The following table lists 13 crystals that contain bismuth together with their band gap, effective hole mass and effective electron mass, values that were obtained from r2SCAN+rVV10 calculations carried out in VASP. Before these calculations were carried out, the crystal structures had been relaxed with a different method, r2SCAN. Whereas the other quantities were calculated, the mean atomic mass is obtained directly from the formula of each crystal.

| crystal | mean atomic mass (u) | band gap (eV) | hole mass (mₑ) | electron mass (mₑ) |
|---|---|---|---|---|
| NaZr2BiO6 (R3) | 51 | 3.66 | 3.44 | 0.65 |
| NaHf2BiO6 (R3) | 68 | 3.68 | 2.85 | 0.57 |
| Bi2TeO6 (Cmce) | 71 | 2.00 | 2.70 | 0.47 |
| NaTi2BiO6 (R3) | 42 | 3.11 | 2.40 | 1.51 |
| La2AlBiO6 (C2/m) | 61 | 2.72 | 1.96 | 1.10 |
| LaAl2BiO6 (Imm2) | 50 | 3.81 | 1.39 | 0.38 |
| AlBiO3 (P6_3/mmc) | 57 | 1.70 | 1.21 | 0.28 |
| LaAl2BiO6 (P4_2/mcm) | 50 | 3.34 | 1.13 | 0.48 |
| LaAl2BiO6 (P4/nbm) | 50 | 3.38 | 1.05 | 0.58 |
| TaSn2BiO6 (R-3) | 72 | 2.16 | 0.57 | 0.98 |
| BiSbTe2S (Cm) | 124 | 0.71 | 0.51 | 0.17 |
| K5Sr2Bi3 (I4/mmm) | 100 | 0.39 | 0.42 | 0.12 |
| Bi2Sb2Te4SeS (Cm) | 128 | 0.65 | 0.42 | 0.16 |

Within this set, LaAl2BiO6 (Imm2) has the largest band gap, at 3.81 eV, whereas K5Sr2Bi3 has the smallest band gap, at 0.39 eV. Broadly speaking, the band gap falls as the mean atomic mass rises in this set, so that crystals with a higher mean atomic mass mostly show a smaller band gap. An exception can be seen in NaHf2BiO6 compared with NaTi2BiO6, since NaHf2BiO6 has a higher mean atomic mass (68 u as opposed to 42 u) but a larger band gap (3.68 eV as opposed to 3.11 eV). Each step down the group in the series NaTi2BiO6 3.11 eV, NaZr2BiO6 3.66 eV, NaHf2BiO6 3.68 eV brings an increase in the band gap. Taken as a group, the 10 crystals that contain oxygen show a mean band gap of 2.96 eV, compared with 0.58 eV for the others.